Below are SevenNet-l3i5 values of longitudinal speed of sound, lattice parameter b and transverse speed of sound for 13 crystals of space group Pm that contain sulfur, all calculated with SevenNet.

| crystal | longitudinal speed of sound (km/s) | b (Å) | transverse speed of sound (km/s) |
|---|---|---|---|
| Ge3SnTe2S2 | 2.6 | 4.060 | 1.344 |
| Zn2Pb2Se3S | 3.1 | 4.135 | 1.445 |
| In2Ag2S3O | 3.2 | 3.719 | 1.728 |
| Zn2Hg2Se3S | 3.4 | 4.192 | 1.602 |
| ZnCd3Te2SeS | 3.4 | 4.411 | 1.666 |
| ZnCd5Se5S | 3.6 | 4.281 | 1.712 |
| SrPbS2O6 | 3.8 | 5.405 | 2.067 |
| Zn2Cd2Se3S | 3.8 | 4.173 | 1.819 |
| La8SeS7O4 | 4.1 | 4.109 | 2.187 |
| Zn4TeSeS2 | 4.2 | 4.026 | 2.086 |
| Fe2Te3S | 4.2 | 3.708 | 2.199 |
| Zn6Be2TeSeS6 | 5.0 | 3.835 | 2.562 |
| Fe2TeS3 | 5.6 | 3.461 | 2.981 |

The longitudinal speed of sound is highest for Fe2TeS3, at 5.6 km/s, and lowest for Ge3SnTe2S2, at 2.6 km/s. Crystals with a higher transverse speed of sound tend to have a higher longitudinal speed of sound as well. The trend does not hold for In2Ag2S3O and Zn2Hg2Se3S, among others: In2Ag2S3O has the higher transverse speed of sound of the two (1.728 km/s against 1.602 km/s) but a lower longitudinal speed of sound (3.2 km/s against 3.4 km/s).